**Crystals of three elements: calculated mean nearest-neighbour distance, Young's modulus and transverse speed of sound**

The following table summarises calculated mean nearest-neighbour distance, Young's modulus and transverse speed of sound for 20 crystals of three elements, obtained with PET-MAD-S 1.6 in UPET.

| crystal | mean nearest-neighbour distance (Å) | Young's modulus (GPa) | transverse speed of sound (km/s) |
|---|---|---|---|
| Si3CN4 (Pm) | 1.636 | 252 | 5.9 |
| GaAlN2 (P3m1) | 1.906 | 294 | 5.0 |
| MgZrN2 (P3m1) | 2.080 | 189 | 3.9 |
| ScInN2 (Pna2_1) | 2.119 | 128 | 3.0 |
| AlIn2N3 (Immm) | 2.163 | 307 | 4.1 |
| Hf3Nb5C8 (Amm2) | 2.245 | 444 | 4.3 |
| YAlN2 (P4/mmm) | 2.288 | 330 | 5.3 |
| Zn2HgS3 (P3m1) | 2.378 | 64 | 2.1 |
| InSiP (R3m) | 2.420 | 95 | 3.0 |
| TaNbP2 (P-6) | 2.441 | 136 | 2.6 |
| Ga3SbAs2 (P3m1) | 2.484 | 91 | 2.6 |
| SiGe2Sn3 (Cm) | 2.541 | 70 | 2.3 |
| Hg4TeS3 (Cm) | 2.591 | 35 | 1.3 |
| W2Si3Ge (P4mm) | 2.597 | 387 | 4.0 |
| TiCuRu2 (P4/mmm) | 2.607 | 154 | 2.4 |
| ZrTaV4 (F-43m) | 2.700 | 117 | 2.3 |
| TiTaMo2 (P2/m) | 2.726 | 147 | 2.3 |
| InCuSn (R-3m) | 2.737 | 56 | 1.6 |
| BaCd2As2 (P-3m1) | 2.865 | 69 | 2.1 |
| CdPbTe2 (R-3m) | 3.114 | 47 | 1.5 |

At 444 GPa, the Young's modulus of Hf3Nb5C8 is highest among these crystals, and at 35 GPa, that of Hg4TeS3 is lowest. Sorting the crystals by transverse speed of sound reveals a general tendency for the Young's modulus to be higher where the transverse speed of sound is higher. The trend does not hold for every pair. For Si3CN4 the transverse speed of sound is 5.9 km/s, higher than the 4.0 km/s of W2Si3Ge, but the Young's modulus of Si3CN4 is 252 GPa, which is lower than the 387 GPa found for W2Si3Ge. Averaged over the 3 crystals that contain aluminium, the Young's modulus is 310 GPa, compared with 146 GPa for the others.